Crystals of space group Immm and their density and mean nearest-neighbour distance

We calculated the density and mean nearest-neighbour distance of 6 crystals of space group Immm with PET-OMat-S. The runs were done in UPET 0.3.1. The table shows the results.

\begin{tabular}{lrr}
\hline
crystal & density (g/cm³) & mean nearest-neighbour distance (Å) \\
\hline
Sr2PdO3 & 5.879 & 2.190 \\
Zr3VO8 & 5.045 & 2.028 \\
HfNbSi2 & 8.090 & 2.648 \\
Fe2CoPt & 11.904 & 2.477 \\
Zr2HfS6 & 5.014 & 2.697 \\
SnPb2TeSe2 & 7.315 & 3.091 \\
\hline
\end{tabular}

The mean nearest-neighbour distance and the density show no clear relation in this table.